## Table of volume per atom and density for crystals of three elements

Below are the volume per atom and density of 9 crystals of three elements. They were calculated with PBE. The program was the unnamed code. The mean atomic mass is not a result of the calculations. It follows from the formula of each crystal.

| crystal | structure | mean atomic mass (u) | volume per atom (Å³) | density (g/cm³) |
|---|---|---|---|---|
| HfNiO4 | P6/mmm | 50 | 9.8 | 8.47 |
| Zn2Cd3O5 | C2 | 55 | 13.4 | 6.80 |
| NaWF3 | cubic perovskite | 53 | 13.4 | 6.53 |
| YSb5Se2 | P-62m | 107 | 31.6 | 5.63 |
| La2AlF | P-3m1 | 81 | 24.4 | 5.50 |
| Y2ZnB4 | P4/mmm | 41 | 13.6 | 4.98 |
| Mg2CdS3 | P-3m1 | 43 | 18.9 | 3.77 |
| Mn2RuSe4 | P6/mmm | 75 | 36.3 | 3.44 |
| K3LuN2 | I4/mmm | 53 | 42.1 | 2.10 |

Where the volume per atom is larger, the density is usually lower. YSb5Se2 and Y2ZnB4 form an exception. YSb5Se2 has the larger volume per atom of the two, with 31.6 Å³ against 13.6 Å³. Its density, however, is higher, with 5.63 g/cm³ against 4.98 g/cm³. The higher density of YSb5Se2 comes from its heavier atoms. Their mean mass is 107 u, against 41 u for Y2ZnB4. This holds although YSb5Se2 has the larger volume per atom. Density is the ratio of mean atomic mass to volume per atom.